## Density, formation energy and volume per atom of crystals that contain germanium

For 15 crystals that contain germanium I computed density, formation energy and volume per atom at the PBEsol level in CP2K. The table gives the values.

```
crystal             density (g/cm³)  formation energy (eV/atom)  volume per atom (Å³)
Ti4Co7Ge6 (Im-3m)               7.9                      -0.492                 12.89
Zr2SiGeTe8 (Pmmm)               5.8                      -0.217                 31.02
PdGe (Pmma)                     8.4                      -0.136                 17.75
Pt2Ir2SiGe3 (Pm)               13.5                      -0.476                 15.75
TiTaSiGe (Pmm2)                 8.7                      -0.395                 15.67
WMoSi3Ge (Amm2)                 8.7                      -0.389                 13.90
Si5GeSn2C4 (Pm)                 4.5                       0.635                 15.16
HfSi4Ge4C (R3m)                 5.0                       0.361                 19.63
ZrSiGe2 (P3m1)                  4.3                       0.331                 25.31
Ge3Sn2Te3Se2 (Cm)               6.0                      -0.272                 27.76
V6GeSn (P-6m2)                  7.2                      -0.038                 14.42
Si4Ge4PbC (Cm)                  5.0                       0.287                 20.67
Pd2SiGe (P2_1/m)                8.4                      -0.549                 15.52
BaPd2GeP (P4mm)                 7.5                      -0.669                 20.13
SiGe (zinc blende)              3.8                       0.045                 21.86
```

As a rule, the density is lower where the formation energy is higher, though not in every case. WMoSi3Ge and BaPd2GeP are an exception. WMoSi3Ge has the higher formation energy (-0.389 eV/atom against -0.669 eV/atom). Yet its density is higher, at 8.7 g/cm³ against 7.5 g/cm³. Another exception concerns HfSi4Ge4C and SiGe: HfSi4Ge4C has the higher formation energy (0.361 eV/atom against 0.045 eV/atom), yet its density is higher than that of SiGe (5.0 g/cm³ against 3.8 g/cm³). The mean formation energy is 0.428 eV/atom for the 3 crystals that contain carbon and -0.271 eV/atom for those that do not.